### Band gaps of crystals that contain nitrogen

The table lists the band gaps of 13 crystals that contain nitrogen, calculated with r2SCAN+rVV10 in the unnamed plane-wave code. The mean atomic mass is not a calculated result but follows from the formula.

| crystal | structure | band gap (eV) | mean atomic mass (u) |
|---|---|---|---|
| Ta2N | P-3m1 | 0.00 | 125.30 |
| LaN | rock salt | 0.13 | 76.46 |
| ZrN | rock salt | 0.00 | 52.62 |
| LaTiO2N | Pmma | 1.11 | 46.56 |
| GaN | I4mm | 0.75 | 41.87 |
| GaN | zinc blende | 2.17 | 41.87 |
| GaN | wurtzite | 2.35 | 41.87 |
| Ca2ZnN2 | I4/mmm | 0.95 | 34.71 |
| CrN | Pmmn | 0.28 | 33.00 |
| CrN | R-3m | 0.29 | 33.00 |
| AlN | zinc blende | 3.89 | 20.49 |
| BN | Fmm2 | 3.89 | 12.41 |
| BN | R3m | 4.63 | 12.41 |

In most pairs of crystals, the one with the higher mean atomic mass has the smaller band gap. The trend fails for LaTiO2N against CrN (Pmmn). With the higher mean atomic mass (46.56 u against 33.00 u), LaTiO2N has the larger band gap (1.11 eV against 0.28 eV).